The maximum atomic spin moments of 11 crystals of space group P3m1 were calculated with r2SCAN, using VASP 6.6.1, and are given in the table. Structures were relaxed beforehand with PBE. The mean atomic mass is fixed by the formula and is not a result of the runs.

| crystal | max. spin moment of an atom (μB) | mean atomic mass (u) |
|---|---|---|
| MgCu5O6 | 0.6 | 36.50 |
| TiWCN | 0.7 | 64.43 |
| CoCuAg | 2.0 | 76.78 |
| Co2Ni2CuPd | 2.1 | 67.54 |
| Fe8W3Mo | 2.6 | 91.19 |
| Fe2Co7Ni | 2.8 | 58.29 |
| Fe2Co7Pd | 2.8 | 63.06 |
| Fe2Co7Pt | 2.8 | 71.93 |
| FeCoPt | 3.1 | 103.29 |
| MnFe2Co7 | 3.1 | 57.92 |
| La3FeO6 | 4.0 | 56.86 |

Between maximum atomic spin moment and mean atomic mass the table shows no evident link.